# Data brief on crystals of space group P-4m2: lattice parameter c and transverse speed of sound

I ran WC calculations in GPAW 26.7.0 on 8 crystals of space group P-4m2, and the table below collects their lattice parameter c and transverse speed of sound.

```
crystal  c (Å)  transverse speed of sound (km/s)
InAlSb2  6.301                              2.21
GaAlSb2  6.125                              2.48
In2AsP   5.969                              2.35
Al2SbAs  5.911                              2.89
AlInAs2  5.862                              2.60
Si2GeSn  5.796                              3.26
Mg2SeS   5.783                              2.43
GaBP2    5.179                              4.62
```

Where the lattice parameter c is larger, the transverse speed of sound is usually lower. Al2SbAs and Mg2SeS do not fit the tendency. With 5.911 Å against 5.783 Å, Al2SbAs has the larger lattice parameter c, while its transverse speed of sound of 2.89 km/s is higher than the 2.43 km/s of Mg2SeS.